Data for crystals of the CdI2 type: density of states near the Fermi level, volume per atom and lattice parameter c

Listed here are the density of states near the Fermi level, volume per atom and lattice parameter c of 11 crystals of the CdI2 type, each value calculated with optB88-vdW in CP2K 2026.2.

| crystal | DOS within 0.2 eV of the Fermi level (states/eV per atom) | volume per atom (Å³) | c (Å) |
|---|---|---|---|
| Ti2C | 0.8 | 13.220 | 4.898 |
| Ta2C | 0.2 | 13.892 | 4.958 |
| WMo2 | 0.6 | 16.020 | 2.749 |
| Hf2C | 0.6 | 16.374 | 5.310 |
| LiAu2 | 0.3 | 16.486 | 6.906 |
| Zr2C | 0.7 | 17.239 | 5.419 |
| TaS2 | 0.5 | 19.690 | 5.963 |
| RuSe2 | 1.4 | 20.454 | 5.438 |
| TaSe2 | 0.6 | 22.800 | 6.371 |
| GeSe2 | 0.3 | 23.914 | 6.092 |
| HfTe2 | 0.2 | 31.754 | 6.858 |

The lattice parameter c of LiAu2, 6.906 Å, is the largest in the table, and that of WMo2, 2.749 Å, is the smallest. Where the volume per atom is larger, the lattice parameter c tends to be larger too. I note RuSe2 and LiAu2 as one departure from the rule. The volume per atom of RuSe2 (20.454 Å³) is larger than that of LiAu2 (16.486 Å³), and still its lattice parameter c, 5.438 Å, is smaller than 6.906 Å. One element changes down its group in Ti2C 4.898 Å, Zr2C 5.419 Å, Hf2C 5.310 Å, and the lattice parameter c follows no single direction.